Computed minimum optical phonon frequency, lattice parameter c and longitudinal speed of sound across crystals of space group I-42m

This brief covers 11 crystals of space group I-42m. Their minimum optical phonon frequency, lattice parameter c and longitudinal speed of sound were calculated with PET-MAD-S 1.6+D3(BJ), run in UPET.

| crystal | min. optical phonon at Γ (cm⁻¹) | c (Å) | longitudinal speed of sound (km/s) |
|---|---|---|---|
| Al2GaBN4 | 272.2 | 8.29 | 10.02 |
| GaCd2AgS4 | 40.6 | 10.89 | 4.26 |
| GaCd2CuS4 | 58.7 | 11.23 | 4.60 |
| AlCd2AgSe4 | 33.0 | 11.47 | 3.75 |
| Li2AgPSe4 | 38.6 | 10.60 | 3.60 |
| CdAg2SiTe4 | 30.9 | 12.69 | 3.37 |
| Cu2AgPSe4 | 23.0 | 10.29 | 4.00 |
| CdCu2SiSe4 | 43.0 | 10.79 | 4.22 |
| Li2GaInS4 | 91.9 | 11.33 | 4.88 |
| CdAg2SnTe4 | 25.6 | 13.03 | 3.08 |
| Cu2HgSiS4 | 42.6 | 10.20 | 4.66 |

The highest minimum optical phonon frequency belongs to Al2GaBN4 and the lowest minimum optical phonon frequency to Cu2AgPSe4. The minimum optical phonon frequency and the longitudinal speed of sound broadly move together: crystals with a higher minimum optical phonon frequency generally have a higher longitudinal speed of sound. Compare Li2AgPSe4 with Cu2AgPSe4: the minimum optical phonon frequency is 38.6 cm⁻¹ against 23.0 cm⁻¹, so higher for Li2AgPSe4, while the longitudinal speed of sound of Li2AgPSe4 is lower, 3.60 km/s against 4.00 km/s. Averaged over the 4 crystals that contain gallium, the minimum optical phonon frequency is 115.8 cm⁻¹. The remaining crystals average 33.8 cm⁻¹.